## Computed density and volume per atom for a set of crystals that contain copper

For 8 crystals that contain copper, the density and volume per atom listed here were calculated with PBE, using SIESTA 5.4.2. The mean atomic mass is given by the chemical formula alone and was not calculated.

```
crystal,density (g/cm³),mean atomic mass (u),volume per atom (Å³)
YCu (Pnma),5.87,76.2,21.6
CaLa2Cu2O6 (I4/mmm),6.22,49.2,13.1
MgCuW2O8 (P2),7.13,48.6,11.3
NiCu3 (Cu3Au type),8.93,62.3,11.6
TiCuAgRu (I-4m2),9.10,80.1,14.6
AlNi2Cu2IrMo2 (Pmmm),10.25,81.9,13.3
Cu2Ag3Au3 (P-4m2),12.96,130.2,16.7
CuW (CsCl type),14.77,123.7,13.9
```

Of the crystals listed, YCu has the largest volume per atom, 21.6 Å³, and MgCuW2O8 the smallest, 11.3 Å³. Crystals with a higher mean atomic mass mostly have a larger volume per atom as well. One exception is CuW: its mean atomic mass is higher than that of YCu (123.7 u against 76.2 u), yet its volume per atom, 13.9 Å³, is smaller than that of YCu, 21.6 Å³.

Calculations of this kind do not show whether all of these crystals can be made, and some of them exist only on paper.